**Calculated work function and density of states near the Fermi level for films that contain silicon**

Below are 14 films that contain silicon. For each, the table gives work function and density of states near the Fermi level, calculated with PW91 in GPAW. Structure relaxation was done separately, with PBEsol.

```
crystal,crystal structure,film,work function (eV),DOS within 0.2 eV of the Fermi level (states/eV per atom)
ZrTiSi2(010),Pmc2_1,5.1 Å,3.95,1.174
MnFePdSi(110),F-43m,4.1 Å,4.54,0.822
ScIrSi3(100),I4mm,4.1 Å,4.68,0.585
VWSi4(0001),–,"8 Å, W at the surface",4.38,0.565
MoSiGe(110),I4mm,11.5 Å,4.20,0.536
PtSi(001),Pnma,5.9 Å,4.74,0.521
WSi2(001),I4/mmm,11.7 Å,4.52,0.488
WMoSi4(101),P4/mmm,8.9 Å,5.01,0.471
Ti2WSi6(100),C2/m,8.1 Å,4.22,0.468
CoSi2(111),fluorite,15.3 Å,5.10,0.466
NiPtSiGe(110),Pmc2_1,9.1 Å,4.79,0.371
Pt2Si3(0001),P6_3/mmc,18.0 Å,4.32,0.318
BaSi2(11-20),P6/mmm,8.2 Å,3.17,0.304
Si7C(010),Cm,9.1 Å,4.80,0.278
```

Work function and density of states near the Fermi level do not follow each other in any clear way in this set. ZrTiSi2(010) has the highest density of states near the Fermi level in the table, at 1.174 states/eV per atom. Si7C(010) has the lowest density of states near the Fermi level, at 0.278 states/eV per atom.